Calculations with PBE in the unnamed plane-wave code provided the work function and net spin moment per atom of the 7 films that contain copper collected in the following table.

| crystal | crystal structure | film | work function (eV) | net moment per atom (μB) |
|---|---|---|---|---|
| GdCuAs2(100) | P4/nmm | 7.9 Å | 3.918 | 1.74 |
| CoCu(100) | C2/m | 16.4 Å | 4.829 | 0.81 |
| FeCu4(10-11) | R-3m | 4.4 Å | 4.438 | 0.57 |
| Ni2Cu3(10-11) | R-3m | 4.4 Å | 4.755 | 0.18 |
| Ni2Cu5(11-20) | R-3m | 3.8 Å | 4.443 | 0.15 |
| NiCu3Pt2(10-10) | P-3m1 | 7.0 Å | 5.041 | 0.07 |
| Cu3SeO2(101) | – | 8 Å, Se at the surface | 4.953 | 0.05 |

Crystals with a larger net spin moment per atom generally have a smaller work function, although the relation is not strict. A counterexample is provided by CoCu(100) and Ni2Cu5(11-20). With a net spin moment per atom of 0.81 μB, CoCu(100) exceeds the 0.15 μB of Ni2Cu5(11-20) in this respect, yet its work function is larger: 4.829 eV, as opposed to 4.443 eV for Ni2Cu5(11-20).

Among the crystals in the table, 3 contain nickel. Their mean net spin moment per atom is 0.13 μB, compared with 0.79 μB for the remainder. The values of the net spin moment per atom span the interval between 0.05 μB, found for Cu3SeO2(101), and 1.74 μB, found for GdCuAs2(100).